**Computed distance to the site's neighbours, change in volume per atom and density of states near the Fermi level for point defects in crystals that contain copper**

This entry gives the calculated distance to the site's neighbours, change in volume per atom and density of states near the Fermi level for 16 point defects in crystals that contain copper, obtained with PBEsol in VASP.

```
crystal       crystal structure                      defect  mean distance to neighbours (Å)  change in volume (%)  DOS within 0.4 eV of the Fermi level (states/eV per atom)
Al3CuPt                    P3m1  Ni-doped, cell of 30 atoms                             2.62                  -0.7                                                       0.20
Cu3Se2                  P-42_1m                      25% Cl                             2.55                   1.0                                                       0.48
LaCu4Pd                     R3m  Au-doped, cell of 24 atoms                             2.81                   0.9                                                       0.46
Al5CuW2                  P4/mmm  Ge-doped, cell of 32 atoms                             2.75                   0.0                                                       0.21
CoCu                  NiAs type  Fe-doped, cell of 36 atoms                             2.48                  -0.1                                                       1.01
Ba2YCu3O7                  Pmmm                     14.3% N                             1.89                   0.4                                                       0.56
Al4CuRu                    I422                    6.25% Cd                             3.02                   1.9                                                       0.49
SrCu4As2                   R-3m                      25% Si                             2.70                  -0.5                                                       0.28
MgCuSb             half-Heusler  Cd-doped, cell of 24 atoms                             2.84                   4.1                                                       0.16
Al6Cu2Ru                  P-3m1  Ni-doped, cell of 36 atoms                             2.44                  -0.5                                                       0.39
TiAlCu2                 Heusler                     12.5% V                             2.56                  -0.5                                                       0.52
CaCuP                  P6_3/mmc  Ge-doped, cell of 24 atoms                             2.36                   1.6                                                       0.15
In2Cu3Ag3                  Pmm2                      25% Cd                             2.81                  -0.5                                                       0.30
Cu3Ag3Sn2                    Pm                    8.33% Cd                             2.94                   1.0                                                       0.26
SrLaCuO4                   I4mm                       25% N                             2.15                   0.3                                                       0.46
Ba2LaTaCu2O8             P4/mmm  Ag-doped, cell of 28 atoms                             2.10                   1.9                                                       0.14
```

No crystal here exceeds Al4CuRu with 6.25% Cd in distance to the site's neighbours (3.02 Å), and none falls below Ba2YCu3O7 with 14.3% N (1.89 Å). No clear pattern connects the distances to the site's neighbours in this table with the changes in volume per atom.

Compare Cd-doped MgCuSb and In2Cu3Ag3 with 25% Cd. Their distances to the site's neighbours almost agree, 2.84 Å against 2.81 Å, but their changes in volume per atom differ clearly, 4.1 % against -0.5 %. Among the crystals that contain oxygen, 3 in number, the distance to the site's neighbours averages 2.05 Å. Among the rest it averages 2.68 Å.